Computed bulk modulus and Poisson's ratio for a set of crystals of two elements

For 13 crystals of two elements, the bulk modulus and Poisson's ratio listed here were calculated with LDA, using GPAW.

```
crystal              bulk modulus (GPa)  Poisson's ratio
VIr (P4/mmm)                        316             0.30
HfN (NiAs type)                     306             0.24
Co2P (antifluorite)                 265             0.30
Al3Rh (Cu3Au type)                  154             0.35
YNi2 (cubic Laves)                  147             0.33
CdO (wurtzite)                      113             0.44
LaS (rock salt)                      96             0.30
ZnS (wurtzite)                       87             0.31
GeSe (rock salt)                     72             0.21
Mg3Ni (Cu3Au type)                   67             0.28
CdSe (wurtzite)                      58             0.37
NaGe2 (CdI2 type)                    37             0.29
Li3Cd (Fm-3m)                        28             0.34
```

Of the crystals listed, CdO has the highest Poisson's ratio, 0.44, and GeSe the lowest, 0.21. No clear connection between the bulk modulus and the Poisson's ratio appears in these data. Among the 3 crystals that contain cadmium, the mean Poisson's ratio is 0.38, compared with 0.29 for the remaining ones.